This table holds calculated mean nearest-neighbour distance and density of states near the Fermi level for 13 crystals of space group Pmmm that contain tin. The method is PBEsol, and the program is VASP. Unlike the other columns, mean atomic mass is taken from the formula rather than calculated.

| crystal | mean nearest-neighbour distance (Å) | DOS within 0.2 eV of the Fermi level (states/eV per atom) | mean atomic mass (u) |
|---|---|---|---|
| CdHg2SnTe4 | 3.02 | 0.4 | 142.84 |
| Hg3SnTe2Se2 | 2.93 | 0.3 | 141.70 |
| Mg3SnTe2Se2 | 2.86 | 0.1 | 75.60 |
| CdHg2SnSe4 | 2.84 | 0.2 | 118.52 |
| CuAgPdSn | 2.76 | 0.4 | 99.14 |
| CdHg2SnS4 | 2.73 | 0.2 | 95.07 |
| Ge3SnS4 | 2.68 | 0.0 | 58.10 |
| CoCuAgSn | 2.63 | 0.7 | 87.26 |
| Pd2Pt2GeSn | 2.53 | 0.3 | 132.39 |
| Sn2INF4 | 2.20 | 0.6 | 56.79 |
| Sn2BrNF4 | 2.15 | 0.6 | 50.92 |
| Sn2NClF4 | 2.11 | 0.6 | 45.36 |
| ZnSnB4 | 2.04 | 0.2 | 37.89 |

Of all entries, CdHg2SnTe4 has the largest mean nearest-neighbour distance (3.02 Å) and ZnSnB4 the smallest (2.04 Å). As mean atomic mass rises, mean nearest-neighbour distance mostly rises too. Against this tendency, the mean atomic mass of Pd2Pt2GeSn exceeds that of Mg3SnTe2Se2 (132.39 u against 75.60 u), while its mean nearest-neighbour distance is smaller: 2.53 Å against 2.86 Å. Mean nearest-neighbour distance rises at each step down the group: CdHg2SnS4 2.73 Å, CdHg2SnSe4 2.84 Å, CdHg2SnTe4 3.02 Å.

Such calculations say nothing about whether every one of these crystals can be made, and some have been described only on paper.